## Films with (11-20) faces and their calculated minimum direct gap and electron affinity

The following table summarizes the minimum direct gap and electron affinity calculated for 16 films with (11-20) faces, where every calculation used LDA in CP2K. The crystal structures used in these calculations had previously been relaxed at the PBEsol level.

\begin{tabular}{lrrrr}
\hline
crystal & crystal structure & film & minimum direct gap (eV) & electron affinity (eV) \\
\hline
YAlO3(11-20) & R-3c & 7.9 Å & 3.912 & 2.9 \\
MgTe(11-20) & wurtzite & 6.8 Å & 2.623 & 3.5 \\
SiGe3(11-20) & P3m1 & 5.9 Å, H-capped & 2.385 & 2.8 \\
MgZnSe2(11-20) & R3m & 12.2 Å & 1.948 & 4.0 \\
Si3Ge2Sn(11-20) & P3m1 & 8.1 Å, H-capped & 1.214 & 3.3 \\
AlGa2InSb4(11-20) & P3m1 & 8.8 Å & 1.183 & 4.1 \\
InBP2(11-20) & R3m & 3.6 Å & 1.170 & 4.4 \\
Al3In2Sb5(11-20) & R3m & 8.9 Å & 1.141 & 4.2 \\
Ca2SbCl(11-20) & P3m1 & 11.4 Å & 1.123 & 3.0 \\
AlGaAsN(11-20) & P3m1 & 5.3 Å & 1.117 & 4.3 \\
InSb(11-20) & wurtzite & 9.2 Å & 1.036 & 3.9 \\
GaBAs2(11-20) & R3m & 7.4 Å & 1.022 & 4.5 \\
Ga3AlAs4(11-20) & R3m & 10.0 Å & 0.960 & 4.4 \\
Hg5Si2Ge3S5(11-20) & – & 9 Å, Si at the surface & 0.859 & 4.8 \\
VGaC2(11-20) & P6\_3mc & 6.6 Å & 0.536 & 4.4 \\
AlIn4Sb2P3(11-20) & R3m & 6.4 Å & 0.450 & 4.8 \\
\hline
\end{tabular}

- In general, a larger minimum direct gap goes along with a smaller electron affinity in this set.
- Not all pairs follow the trend. For MgZnSe2(11-20), the minimum direct gap is larger than for Ca2SbCl(11-20) (1.948 eV against 1.123 eV), while the electron affinity of MgZnSe2(11-20) (4.0 eV) is larger than that of Ca2SbCl(11-20) (3.0 eV).
- While the minimum direct gap hardly differs between Al3In2Sb5(11-20) (1.141 eV) and Ca2SbCl(11-20) (1.123 eV), the electron affinity does, being 4.2 eV for the former and 3.0 eV for the latter.
- Of all entries, YAlO3(11-20) shows the largest minimum direct gap, 3.912 eV, and AlIn4Sb2P3(11-20) the smallest, 0.450 eV.